Using CP2K 2026.2 with LDA, the minimum optical phonon frequency, mean nearest-neighbour distance and Debye temperature of 9 crystals of space group Imm2 were calculated, and they are listed in the following table.

| crystal | min. optical phonon at Γ (cm⁻¹) | mean nearest-neighbour distance (Å) | elastic Debye temperature (K) |
|---|---|---|---|
| In3As2P | 53 | 2.56 | 260.0 |
| ZnHg2Te3 | 25 | 2.68 | 163.1 |
| Al3As2P | 96 | 2.38 | 434.8 |
| Cd2HgTe2S | 22 | 2.67 | 162.6 |
| Al3P2N | 142 | 2.05 | 630.6 |
| Si2Ge2PbC | 97 | 2.10 | 400.6 |
| In3Sb2P | 41 | 2.62 | 226.7 |
| In4BAsP4 | 40 | 2.41 | 294.1 |
| Al3PN2 | 188 | 1.96 | 749.9 |

As a tendency, the minimum optical phonon frequency decreases as the mean nearest-neighbour distance increases, so crystals with a larger mean nearest-neighbour distance mostly show a lower minimum optical phonon frequency. An exception is In3As2P, whose mean nearest-neighbour distance of 2.56 Å is larger than that of In4BAsP4 (2.41 Å), while its minimum optical phonon frequency, 53 cm⁻¹, is higher than that of In4BAsP4, 40 cm⁻¹. Among these crystals, the minimum optical phonon frequency is highest for Al3PN2 (188 cm⁻¹) and lowest for Cd2HgTe2S (22 cm⁻¹).